Crystals that contain strontium, computed elastic constant C33 and volume per atom

The table lists elastic constant C33 and volume per atom for 7 crystals that contain strontium. All values were calculated with PET-MAD-S 1.6 in UPET.

```
crystal           C33 (GPa)  volume per atom (Å³)
SrMgBr4 (R-3m)        42.83                 29.83
SrMgCl4 (R-3m)        54.26                 24.78
BaSr4Al9 (R-3m)       85.76                 25.68
Sr2NF (R-3m)         107.43                 19.06
BaSrF4 (P4/nmm)      113.21                 17.95
SrMgF4 (R-3m)        151.25                 13.01
SrHfB2C2 (P-3m1)     305.64                 10.40
```

The elastic constant C33 is highest for SrHfB2C2 (305.64 GPa) and lowest for SrMgBr4 (42.83 GPa). A higher elastic constant C33 mostly goes with a smaller volume per atom. BaSr4Al9 and SrMgCl4 break the trend. The elastic constant C33 is higher for BaSr4Al9 (85.76 GPa) than for SrMgCl4 (54.26 GPa). The volume per atom is larger for BaSr4Al9 (25.68 Å³) than for SrMgCl4 (24.78 Å³).